Density of states near the Fermi level and mean nearest-neighbour distance of films that contain silicon

The table lists the density of states near the Fermi level and mean nearest-neighbour distance of 18 films that contain silicon, which we calculate with PBEsol in GPAW.

```
crystal,crystal structure,film,DOS within 0.2 eV of the Fermi level (states/eV per atom),mean nearest-neighbour distance (Å)
CoSi2(110),–,"9 Å, Si at the surface",0.54,2.29
Ir3Si4Ge2(111),–,"10 Å, Ge at the surface",0.50,2.44
HfNi2Si2(100),I4/mmm,3.7 Å,0.60,2.32
NiRu2Si2Ge(110),P4/mmm,4.2 Å,0.51,2.44
VWSi4(010),Cmmm,15.6 Å,0.54,2.53
TiSi2(010),Fddd,12.3 Å,0.50,2.51
TaAlSi(001),–,"8 Å, Al at the surface",0.27,2.67
Ti2SiC(100),Imm2,5.9 Å,0.95,2.08
Pt2SiGe(010),Pmc2_1,18.1 Å,0.40,2.42
Si3C(100),Pmn2_1,5.0 Å,0.18,1.82
CaMgSi4(11-20),–,"8 Å, Mg at the surface",0.30,2.62
TiTaSi2Ge2(110),F222,8.5 Å,0.61,2.54
TiMoSi(001),–,"7 Å, Mo at the surface",0.74,2.55
HfSi(001),Pnma,10.4 Å,0.63,2.55
W2Si3Ge(010),Cmmm,7.9 Å,0.57,2.55
TaWMoSi6(100),Fmm2,6.8 Å,0.81,2.56
HfSi2(100),Fddd,6.3 Å,0.56,2.56
Mn2SiGe(100),P2_1,4.6 Å,0.66,2.38
```

With 0.95 states/eV per atom, Ti2SiC(100) tops the table in density of states near the Fermi level, and Si3C(100) comes last with 0.18 states/eV per atom. Across the table, the mean nearest-neighbour distance does not follow the density of states near the Fermi level in any clear way. Crystals that contain titanium, 4 in number, reach a mean density of states near the Fermi level of 0.70 states/eV per atom, while the others reach 0.51 states/eV per atom.